Crystals of space group P4/mmm: calculated Fermi velocity and density of states near the Fermi level

For 7 crystals of space group P4/mmm we collect here the Fermi velocity and density of states near the Fermi level, obtained from calculations with r2SCAN+rVV10 in VASP. These calculations start from structures previously relaxed with r2SCAN. The mean atomic mass column needs no calculation, since it is fixed by the formula of each crystal.

```
crystal  mean Fermi velocity (×10⁵ m/s)  mean atomic mass (u)  DOS within 0.2 eV of the Fermi level (states/eV per atom)
TiAlRu2                             4.0                 69.25                                                      0.610
Al2RhIr                             4.6                 87.27                                                      0.254
HfTaB2                              8.3                 95.27                                                      0.297
AlAgRe2                             4.2                126.82                                                      0.898
GaAgRe2                             4.6                137.50                                                      0.847
PtRu                                4.9                148.07                                                      1.328
InAgRe2                             4.2                148.78                                                      1.012
```

Crystals with a higher mean atomic mass mostly show a higher density of states near the Fermi level too, even if a few do not follow this pattern. The tendency breaks down for Al2RhIr and TiAlRu2: Al2RhIr has the higher mean atomic mass of the two (87.27 u against 69.25 u), yet its density of states near the Fermi level (0.254 states/eV per atom) is lower than that of TiAlRu2 (0.610 states/eV per atom). In this set, no crystal exceeds PtRu in density of states near the Fermi level (1.328 states/eV per atom), and none falls below Al2RhIr (0.254 states/eV per atom).